Here we collect band gap, density and mean nearest-neighbour distance of 10 crystals that contain arsenic, each value calculated with r2SCAN+D3(BJ) using the unnamed code.

| crystal | band gap (eV) | density (g/cm³) | mean nearest-neighbour distance (Å) |
|---|---|---|---|
| GaB5AsN5 (P1) | 0.000 | 3.027 | 1.531 |
| As2S3 (C2/m) | 1.011 | 3.764 | 2.313 |
| LiAsBr4 (C2/m) | 2.151 | 4.205 | 2.654 |
| Ga3AsP2 (P3m1) | 1.676 | 4.612 | 2.363 |
| Al2In2As3N (Amm2) | 0.000 | 5.055 | 2.257 |
| ZnSnAsP (Cc) | 0.840 | 5.118 | 2.423 |
| In3As2P (Pmm2) | 0.430 | 5.353 | 2.586 |
| In3SbAsP (Pmm2) | 0.159 | 5.432 | 2.618 |
| Al2In2BiAs3 (Amm2) | 0.000 | 5.453 | 2.549 |
| Sn6BiAs3 (R-3m) | 0.000 | 6.002 | 2.915 |

Sn6BiAs3 has the highest density in the table, at 6.002 g/cm³, and GaB5AsN5 the lowest, at 3.027 g/cm³. The table shows the density mostly following the mean nearest-neighbour distance: larger mean nearest-neighbour distance, higher density. Not every pair follows the pattern. For LiAsBr4 and ZnSnAsP, the mean nearest-neighbour distances are 2.654 Å and 2.423 Å, so LiAsBr4 has the larger mean nearest-neighbour distance, yet the densities are 4.205 g/cm³ and 5.118 g/cm³, and the density of LiAsBr4 is the lower one. Averaged over the 4 crystals that contain indium, the density is 5.323 g/cm³, against 4.455 g/cm³ for the rest.